Listed below are 11 crystals that contain hafnium together with their transverse speed of sound, elastic constant C12 and Young's modulus, as calculated in UPET 0.3.1 at the PET-MAD-S 1.6 level.

```
crystal          transverse speed of sound (km/s)  C12 (GPa)  Young's modulus (GPa)
HfB2 (P6/mmm)                               4.286          3                 457.00
ZrHfAl4 (F-43m)                             4.010         46                 229.34
YHfC2 (R-3m)                                3.537         70                 255.55
Hf4C3N (Pm-3m)                              3.700         74                 419.71
HfS (WC type)                               3.210         76                 255.67
ZrHf2C2N (P3m1)                             3.889        116                 396.73
Hf2Rh (I4/mcm)                              1.460        132                  78.98
ZrHfCN (P4/mmm)                             4.011        158                 383.09
HfVN2 (P-6m2)                               4.168        162                 454.04
HfNb3N4 (P-6m2)                             4.310        163                 438.41
HfCu2WO6 (R-3)                              2.872        186                 194.72
```

The Young's modulus ranges from 78.98 GPa for Hf2Rh up to 457.00 GPa for HfB2. As a general trend, a crystal with a higher transverse speed of sound tends to have a higher Young's modulus too. Compare ZrHfAl4 with Hf4C3N. The transverse speed of sound is 4.010 km/s for ZrHfAl4 and 3.700 km/s for Hf4C3N, so ZrHfAl4 has the higher transverse speed of sound, but its Young's modulus is lower: 229.34 GPa against 419.71 GPa. If we separate out the 5 crystals that contain nitrogen, their mean Young's modulus comes to 418.40 GPa, compared with 245.21 GPa for the rest. Although ZrHfAl4 and ZrHfCN are almost matched in transverse speed of sound (4.010 km/s versus 4.011 km/s), they are well apart in Young's modulus (229.34 GPa versus 383.09 GPa).